VASP calculations with r2SCAN give the density of states near the Fermi level and degree of spin polarisation near the Fermi level of the 8 crystals of three elements listed here. Structures were relaxed beforehand with PBEsol. Mean atomic masses derive from the chemical formulas, not from the calculations.

| crystal | DOS within 0.2 eV of the Fermi level (states/eV per atom) | mean atomic mass (u) | degree of spin polarisation (%) |
|---|---|---|---|
| CdCoTe2 (R3m) | 0.51 | 106.6 | 37.21 |
| ErNi4Au (F-43m) | 1.56 | 99.8 | 81.94 |
| LaCrGe3 (P6_3/mmc) | 0.42 | 81.8 | 4.76 |
| Ce2SO2 (P-3m1) | 1.01 | 68.9 | 98.74 |
| CrMo2N (P6_3/mmc) | 0.62 | 64.5 | 30.15 |
| MnCoNi2 (P2/m) | 0.85 | 57.8 | 58.74 |
| AlCoCu (Imma) | 0.42 | 49.8 | 11.97 |
| TiNbO4 (P-4m2) | 0.59 | 34.1 | 98.10 |

Where the density of states near the Fermi level is higher, the degree of spin polarisation near the Fermi level is usually higher too. Compared with TiNbO4, MnCoNi2 has a higher density of states near the Fermi level, 0.85 states/eV per atom against 0.59 states/eV per atom, but a lower degree of spin polarisation near the Fermi level, 58.74 % against 98.10 %. The degree of spin polarisation near the Fermi level ranges from 4.76 % for LaCrGe3 to 98.74 % for Ce2SO2.